Volume per atom and density of crystals of space group P4mm

The table lists the volume per atom and density of 11 crystals of space group P4mm, calculated with r2SCAN in the unnamed code.

```
crystal    volume per atom (Å³)  density (g/cm³)
TiTaRe2                    15.7            15.93
TiCuIrW                    14.5            13.97
Hf2CrWN2                   12.5            13.76
NbAlPtRu                   14.9            11.58
Hf2Sn2PI                   22.5             9.24
Hf2Ge2PI                   20.7             8.82
Hf2Si2PI                   20.1             7.86
Th2P2SeS                   22.6             7.81
TaAl3Cu2                   14.5             7.43
ZrTiNb2N4                  10.8             7.31
Al3CoNiRu                  12.2             6.82
```

Knowing the volume per atom of a crystal in this table tells us little about its density. The density follows from two quantities: the mean atomic mass and the volume per atom. Their ratio, taken in u per Å³ and multiplied by 1.6605, gives g/cm³.

Of all entries, TiTaRe2 has the highest density, at 15.93 g/cm³, and Al3CoNiRu the lowest density, at 6.82 g/cm³. The 3 crystals that contain titanium have a mean density of 12.40 g/cm³, the others a mean of 9.16 g/cm³. In the series Hf2Si2PI 7.86 g/cm³, Hf2Ge2PI 8.82 g/cm³, Hf2Sn2PI 9.24 g/cm³, only one element changes, moving down its group, and the density increases at every step.